**Films that contain hafnium: surface energy and mean nearest-neighbour distance**

Calculations with PBEsol, performed in the unnamed plane-wave code, provide the surface energy and mean nearest-neighbour distance of the 10 films that contain hafnium gathered in the following table.

```json
[
  {"crystal": "ZrHfSn(10-10)", "crystal structure": "P-62m", "film": "13.3 Å", "surface energy (J/m²)": 2.0, "mean nearest-neighbour distance (Å)": 2.886},
  {"crystal": "HfTi(010)", "crystal structure": "Cm", "film": "7.6 Å", "surface energy (J/m²)": 2.0, "mean nearest-neighbour distance (Å)": 2.823},
  {"crystal": "HfSe2(001)", "crystal structure": "P2_1/c", "film": "12.9 Å", "surface energy (J/m²)": 0.7, "mean nearest-neighbour distance (Å)": 2.578},
  {"crystal": "HfMnGe(10-10)", "crystal structure": "P-62m", "film": "11.3 Å", "surface energy (J/m²)": 2.4, "mean nearest-neighbour distance (Å)": 2.544},
  {"crystal": "HfMoAs2(010)", "crystal structure": "Imm2", "film": "3.5 Å", "surface energy (J/m²)": 1.8, "mean nearest-neighbour distance (Å)": 2.539},
  {"crystal": "HfNiGe(110)", "crystal structure": "half-Heusler", "film": "10.2 Å", "surface energy (J/m²)": 2.4, "mean nearest-neighbour distance (Å)": 2.448},
  {"crystal": "HfCoNiSi2(010)", "crystal structure": "C2/m", "film": "5.5 Å", "surface energy (J/m²)": 2.7, "mean nearest-neighbour distance (Å)": 2.304},
  {"crystal": "HfTaNbC3(11-20)", "crystal structure": "P3m1", "film": "8.0 Å", "surface energy (J/m²)": 3.6, "mean nearest-neighbour distance (Å)": 2.147},
  {"crystal": "ZrHfCN(11-20)", "crystal structure": "R3m", "film": "6.5 Å", "surface energy (J/m²)": 3.3, "mean nearest-neighbour distance (Å)": 2.132},
  {"crystal": "HfSi4C5(100)", "crystal structure": "I-4", "film": "7.1 Å", "surface energy (J/m²)": 3.6, "mean nearest-neighbour distance (Å)": 1.855}
]
```

Although the mean nearest-neighbour distance of HfSe2(001) (2.578 Å) is close to that of HfMnGe(10-10) (2.544 Å), the surface energy is quite different: 0.7 J/m² for HfSe2(001) against 2.4 J/m² for HfMnGe(10-10). Crystals with a larger mean nearest-neighbour distance tend to have a lower surface energy. An example of an exception is provided by ZrHfSn(10-10) and HfSe2(001). The mean nearest-neighbour distance is larger for ZrHfSn(10-10) (2.886 Å) than for HfSe2(001) (2.578 Å), but the surface energy is higher for ZrHfSn(10-10), at 2.0 J/m² against 0.7 J/m².